Maximum zone-centre phonon frequency without LO shift and refractive index across crystals that contain potassium

Here we give the maximum zone-centre phonon frequency without LO shift and refractive index for 8 crystals that contain potassium. These are calculated values, obtained with PBE in Quantum ESPRESSO.

```
crystal         structure  max. phonon at Γ, no LO shift (cm⁻¹)  long-wavelength refractive index
K2Te         antifluorite                                107.60                              1.87
K2Se         antifluorite                                117.66                              1.82
K2NaCl3             P-3m1                                196.92                              1.54
K2PtCl4            P4/mmm                                318.64                              1.63
KZnF3    cubic perovskite                                386.28                              1.54
KCaF3    cubic perovskite                                397.35                              1.42
KO                  P-62m                                813.66                              1.59
KNO3                  R3m                               1316.62                              1.46
```

There is a general trend for the refractive index to fall as the maximum zone-centre phonon frequency without LO shift rises, although it does not hold for every crystal. The trend has exceptions. KO has a higher maximum zone-centre phonon frequency without LO shift than K2NaCl3 (813.66 cm⁻¹ against 196.92 cm⁻¹), yet its refractive index, 1.59, is higher than that of K2NaCl3, 1.54.